### Computed volume per atom and formation energy for crystals of space group R3m that contain nitrogen

For 6 crystals of space group R3m that contain nitrogen, we calculate the volume per atom and formation energy with PBE+D4, running the calculations in CP2K 2026.2, and collect the results in the table below. The formula alone fixes the mean atomic mass, so this column is not a computed result.

| crystal | mean atomic mass (u) | volume per atom (Å³) | formation energy (eV/atom) |
|---|---|---|---|
| Hg2BrN | 124 | 24.4 | 0.3827 |
| GaIn6As5N2 | 83 | 24.0 | 0.0148 |
| AlGaSbN | 58 | 18.0 | -0.1303 |
| CdSiN2 | 42 | 12.3 | -0.2127 |
| MgSiN2 | 20 | 11.0 | -0.9162 |
| ZnSiN2 | 30 | 10.6 | -0.6338 |

Crystals with a larger volume per atom mostly have a higher formation energy as well. Compare MgSiN2 with ZnSiN2. The volume per atom is larger for MgSiN2, 11.0 Å³ against 10.6 Å³, and still the formation energy of MgSiN2 is lower: -0.9162 eV/atom against -0.6338 eV/atom. The volume per atom ranges from 10.6 Å³ for ZnSiN2 up to 24.4 Å³ for Hg2BrN. Among the crystals, 3 contain silicon. Their mean volume per atom is 11.3 Å³, against 22.1 Å³ for all the others.